The values in the table below are the ionisation energy and electron affinity of 11 films with (11-20) faces that contain sulfur, calculated with HSEsol using VASP. For the structures, I took the ones previously relaxed with PBEsol.

| crystal | crystal structure | film | ionisation energy (eV) | electron affinity (eV) |
|---|---|---|---|---|
| YCuSO(11-20) | R3m | 5.7 Å | 4.59 | 2.109 |
| LuCuS2(11-20) | P3m1 | 7.6 Å | 5.48 | 2.740 |
| MgZn2S3(11-20) | R3m | 3.8 Å | 7.21 | 2.847 |
| SnPbSeS(11-20) | R3m | 8.4 Å | 4.81 | 3.422 |
| ZnHgSeS(11-20) | P3m1 | 4.0 Å | 6.59 | 3.531 |
| ZnHgS2(11-20) | P3m1 | 3.9 Å | 6.77 | 3.548 |
| Zn2Hg2TeS3(11-20) | – | 8 Å, Te at the surface | 6.02 | 3.704 |
| GeS(11-20) | R3m | 7.5 Å | 5.23 | 3.888 |
| ScInS2(11-20) | – | 7 Å, S at the surface | 5.28 | 3.894 |
| Zn2Hg2SeS3(11-20) | – | 8 Å, Se at the surface | 6.36 | 4.061 |
| Hg2SeS(11-20) | P3m1 | 8.5 Å | 6.16 | 4.566 |

The highest ionisation energy belongs to MgZn2S3(11-20) and the lowest ionisation energy belongs to YCuSO(11-20), with values of 7.21 eV and 4.59 eV. I looked for a link between the ionisation energy and the electron affinity, but within this table there is none that stands out. The 5 crystals that contain zinc have a mean ionisation energy of 6.59 eV, while the others average 5.26 eV.